Results for point defects in crystals that contain carbon: maximum shift of a host atom and outward shift of the neighbours

This table holds calculated maximum shift of a host atom and outward shift of the neighbours for 13 point defects in crystals that contain carbon. The calculations were done in VASP 6.6.1 at the r2SCAN level.

```
crystal	crystal structure	defect	max. shift of a host atom (Å)	mean outward shift of neighbours (Å)
TiMoC2	R-3m	Ti-on-Mo antisite, cell of 28 atoms	0.0	-0.018
TiTa2NbC4	R3m	Nb-on-Ta antisite (site 1 of 2), cell of 32 atoms	0.0	0.011
TaC	rock salt	C vacancy, cell of 31 atoms	0.0	0.020
MgZrInC	P-6m2	In-on-Mg antisite, cell of 32 atoms	0.1	0.025
Si2GeC	R3m	Ge-on-Si antisite (next to 1 C), cell of 28 atoms	0.1	0.043
HfTiCN	R3m	N vacancy, cell of 27 atoms	0.1	0.072
HfTiC2	R-3m	Hf vacancy, cell of 27 atoms	0.1	0.082
ZrHf3C2N2	P4mm	Hf vacancy (site 1 of 3), cell of 31 atoms	0.1	0.083
TaNb2C3	I4/mmm	C vacancy (next to 5 Nb and 1 Ta), cell of 29 atoms	0.1	0.110
HfTiCO	R3m	Hf vacancy, cell of 27 atoms	0.2	0.114
SiC	P6_3mc	Si vacancy (site 2 of 2), cell of 31 atoms	0.3	0.268
HfSi4C5	I-4	Si-on-C antisite (next to 1 Hf and 3 Si), cell of 40 atoms	0.7	0.336
Si3Ge2Sn2C3	P3m1	Si-on-C antisite (site 2 of 3), cell of 30 atoms	0.4	0.385
```

Crystals with a larger outward shift of the neighbours mostly have a larger maximum shift of a host atom as well. The tendency does not hold for the Si-on-C antisite in Si3Ge2Sn2C3 and the Si-on-C antisite in HfSi4C5. With 0.385 Å against 0.336 Å, the Si-on-C antisite in Si3Ge2Sn2C3 has the larger outward shift of the neighbours, but with 0.4 Å against 0.7 Å, its maximum shift of a host atom is smaller.